## Elemental crystals: mean nearest-neighbour distance, Fermi velocity, density of states near the Fermi level and density

The mean nearest-neighbour distance, Fermi velocity, density of states near the Fermi level and density of 11 elemental crystals are given in the table. All of them were obtained from calculations with PBE+D2 in Quantum ESPRESSO 7.5.

| crystal | mean nearest-neighbour distance (Å) | mean Fermi velocity (×10⁵ m/s) | DOS within 0.2 eV of the Fermi level (states/eV per atom) | density (g/cm³) |
|---|---|---|---|---|
| Co (hcp) | 2.437 | 3.44 | 0.85 | 9.45 |
| Ni (fcc) | 2.446 | 2.98 | 1.60 | 9.42 |
| Co (fcc) | 2.453 | 3.89 | 1.12 | 9.37 |
| Ru (hcp) | 2.632 | 6.63 | 0.79 | 12.61 |
| Tc (hcp) | 2.684 | 5.19 | 0.96 | 11.62 |
| Se (Pm-3m) | 2.797 | 16.28 | 0.48 | 5.99 |
| Ag (fcc) | 2.906 | 14.04 | 0.27 | 10.32 |
| Ag (P6_3/mmc) | 2.917 | 13.54 | 0.28 | 10.19 |
| Sn (I4_1/amd) | 3.001 | 12.60 | 0.47 | 7.30 |
| Sn (bcc) | 3.295 | 14.32 | 0.60 | 7.16 |
| Sn (fcc) | 3.468 | 14.03 | 0.56 | 6.68 |

Ni has the highest density of states near the Fermi level in the table, at 1.60 states/eV per atom. The lowest density of states near the Fermi level belongs to Ag (fcc), at 0.27 states/eV per atom. As a rough guide, the crystals whose density of states near the Fermi level is higher are mostly the ones whose Fermi velocity is lower. An example that does not fit is Sn (bcc), whose density of states near the Fermi level of 0.60 states/eV per atom is higher than the 0.28 states/eV per atom of Ag (P6_3/mmc), while its Fermi velocity, at 14.32 ×10⁵ m/s, is higher than the 13.54 ×10⁵ m/s of Ag (P6_3/mmc).